In this exercise we examine 8 point defects in crystals that contain bromine. The table reports their change in volume per atom, distance to the site's neighbours, maximum atomic spin moment and maximum gap near the Fermi level, each calculated with rev-vdW-DF2 as implemented in VASP.

| crystal | crystal structure | defect | change in volume (%) | mean distance to neighbours (Å) | max. spin moment of an atom (μB) | max. gap near the Fermi level (eV) |
|---|---|---|---|---|---|---|
| Bi2BrClO2 | P4mm | Pb-doped, cell of 24 atoms | 0.6 | 2.4106 | 0.17 | 2.0 |
| BiBr3 | C2/m | Sn-doped, cell of 32 atoms | -0.9 | 2.8206 | 0.25 | 1.5 |
| H6C6Br3N | P2_1/m | S-doped, cell of 32 atoms | -1.4 | 1.7066 | 0.33 | 2.5 |
| BrF3 | Cmc2_1 | 12.5% Te | 2.1 | 1.8923 | 0.36 | 2.1 |
| BiSBr | Pnma | Se-doped, cell of 24 atoms | -0.5 | 2.9431 | 0.42 | 1.2 |
| BeBr2 | Ibam | 25% Se | -5.0 | 2.1949 | 0.45 | 3.4 |
| NbBr4 | C2/m | 4.17% Te | 1.3 | 2.7050 | 0.64 | 0.7 |
| TiBr3 | R-3 | 25% Mn | 1.9 | 2.6239 | 4.27 | 0.8 |

The maximum gap near the Fermi level is largest for BeBr2 with 25% Se, which reaches 3.4 eV, and smallest for NbBr4 with 4.17% Te, which has 0.7 eV. On the whole, crystals with a larger maximum gap near the Fermi level have a smaller distance to the site's neighbours. The tendency does not hold in every case. Compare Sn-doped BiBr3 and TiBr3 with 25% Mn: the former has the larger maximum gap near the Fermi level (1.5 eV against 0.8 eV), but its distance to the site's neighbours is larger (2.8206 Å against 2.6239 Å). Consider, too, Se-doped BiSBr and NbBr4 with 4.17% Te. Here Se-doped BiSBr has the larger maximum gap near the Fermi level, 1.2 eV against 0.7 eV, while its distance to the site's neighbours of 2.9431 Å is larger than that of NbBr4 with 4.17% Te (2.7050 Å).